This table contains calculated transverse speed of sound and elastic constant C11 for 12 crystals that contain hafnium. Method: optB88-vdW. Code: CP2K.

| crystal | transverse speed of sound (km/s) | C11 (GPa) |
|---|---|---|
| Cs2HfI6 (Fm-3m) | 1.2 | 19 |
| Hf2Pd (I4/mmm) | 2.1 | 224 |
| HfGeN2 (R-3m) | 3.4 | 329 |
| HfRu (CsCl type) | 2.7 | 380 |
| HfVN2 (P-6m2) | 3.7 | 482 |
| Hf2CN4 (P-3m1) | 2.0 | 233 |
| HfB (rock salt) | 2.9 | 397 |
| HfTiC2 (P4/mmm) | 4.5 | 475 |
| HfPdSn (half-Heusler) | 2.3 | 179 |
| HfC (rock salt) | 3.9 | 514 |
| HfTiCN (P4/mmm) | 4.6 | 491 |
| HfTaC2 (P4/mmm) | 3.9 | 553 |

The transverse speed of sound ranges from 1.2 km/s for Cs2HfI6 to 4.6 km/s for HfTiCN. A higher transverse speed of sound mostly goes with a higher elastic constant C11 in these crystals. An exception is HfPdSn: its transverse speed of sound is higher than that of Hf2CN4 (2.3 km/s against 2.0 km/s), yet its elastic constant C11 is lower (179 GPa against 233 GPa).